# Crystals of space group Pnma: volume per atom and density

We calculated the volume per atom and density of 7 crystals of space group Pnma. The method was r2SCAN, and the program was GPAW 26.7.0. The column for mean atomic mass needs no calculation. The formula of each crystal determines it.

| crystal | mean atomic mass (u) | volume per atom (Å³) | density (g/cm³) |
|---|---|---|---|
| GaIr | 131 | 14.846 | 14.6 |
| Rh2Sn | 108 | 15.913 | 11.3 |
| HfNiGe | 103 | 15.154 | 11.3 |
| ZrVP | 58 | 15.343 | 6.2 |
| VCoSi | 46 | 11.876 | 6.4 |
| VS | 42 | 13.648 | 5.0 |
| MgCuP | 40 | 14.769 | 4.5 |

Sorting by density roughly sorts the crystals by mean atomic mass as well. Where the density is higher, the mean atomic mass is usually higher. An example against the trend is VCoSi. Its density of 6.4 g/cm³ exceeds the 6.2 g/cm³ of ZrVP. Its mean atomic mass of 46 u is nonetheless lower than that of ZrVP, which is 58 u. Of all crystals listed, GaIr has the highest density (14.6 g/cm³). MgCuP has the lowest density (4.5 g/cm³). Splitting the table helps here. The 3 crystals that contain vanadium average 5.9 g/cm³ in density, and the rest average 10.4 g/cm³.